### Minimum optical phonon frequency, density, mean nearest-neighbour distance and maximum zone-centre phonon frequency without LO shift across crystals of three elements

Below are PET-MAD-S 1.6 values of minimum optical phonon frequency, density, mean nearest-neighbour distance and maximum zone-centre phonon frequency without LO shift for 15 crystals of three elements, obtained with UPET.

| crystal | min. optical phonon at Γ (cm⁻¹) | density (g/cm³) | mean nearest-neighbour distance (Å) | max. phonon at Γ, no LO shift (cm⁻¹) |
|---|---|---|---|---|
| SnSiO4 (I-4) | 123.84 | 3.2 | 1.6759 | 983 |
| MgZn4O5 (I-4m2) | 90.66 | 5.1 | 1.9703 | 622 |
| Ti3V2N5 (Immm) | −85.79 | 5.7 | 2.0867 | 582 |
| Ti4CN3 (C2/m) | 204.87 | 5.2 | 2.1151 | 638 |
| ZrTa3C2 (C2/m) | 107.59 | 12.6 | 2.2026 | 656 |
| Hf3TiC4 (P4/mmm) | 102.04 | 10.9 | 2.2430 | 693 |
| V2SeS (Imm2) | 83.30 | 6.1 | 2.4246 | 339 |
| LaCo2Si2 (I4/mmm) | 135.84 | 6.5 | 2.4344 | 380 |
| AlAgSe2 (I-42d) | 35.27 | 4.9 | 2.4639 | 354 |
| MgCdS2 (R3m) | 62.96 | 3.5 | 2.4738 | 344 |
| Zn2CdTe3 (I-4m2) | 43.23 | 5.7 | 2.6839 | 184 |
| AlIn2Bi3 (P3m1) | 27.57 | 6.8 | 2.8330 | 280 |
| Zn2SnTe3 (I4/mmm) | −68.24 | 6.6 | 2.8741 | 134 |
| BaPb2As2 (P-3m1) | 53.04 | 7.1 | 2.9625 | 148 |
| Ba2MgBr6 (P-3m1) | −152.78 | 4.2 | 3.0204 | 304 |

A higher maximum zone-centre phonon frequency without LO shift tends to go with a smaller mean nearest-neighbour distance. The trend does not hold for Hf3TiC4 and MgZn4O5: with a higher maximum zone-centre phonon frequency without LO shift (693 cm⁻¹ against 622 cm⁻¹), Hf3TiC4 has a larger mean nearest-neighbour distance (2.2430 Å against 1.9703 Å). The mean nearest-neighbour distance ranges from 1.6759 Å for SnSiO4 to 3.0204 Å for Ba2MgBr6.

Negative entries in the phonon table denote imaginary frequencies and indicate that the structure is unstable in this form.